Data on crystals that contain zinc: effective electron mass, band gap and effective hole mass

Calculations with mBJ in VASP gave the effective electron mass, band gap and effective hole mass listed here for 6 crystals that contain zinc. Geometries were taken from a prior relaxation with HSE06. The mean atomic mass is not a calculated result but follows from the formula.

```
crystal     structure  electron mass (mₑ)  band gap (eV)  hole mass (mₑ)  mean atomic mass (u)
MgZn3C4N8        R-3m                 0.7           3.62           0.808                 23.78
Zn4CdSe3S2        R3m                 0.2           2.70           0.484                 67.50
MgZnC2N4         P2/m                 0.7           3.64           1.160                 21.22
Zn2GaAgS4        Ama2                 0.3           1.59           0.852                 54.57
Mg3ZnSe4        P-43m                 0.3           3.55           0.634                 56.77
ZnSiN2         Pna2_1                 0.4           4.42           1.351                 30.37
```

The mean atomic mass and the effective hole mass tend to move in opposite directions: a higher mean atomic mass usually goes with a smaller effective hole mass. Compare Zn2GaAgS4 and MgZn3C4N8: the mean atomic mass is 54.57 u for Zn2GaAgS4 and 23.78 u for MgZn3C4N8, while the effective hole mass is 0.852 mₑ and 0.808 mₑ. So the crystal with the higher mean atomic mass here has the larger effective hole mass.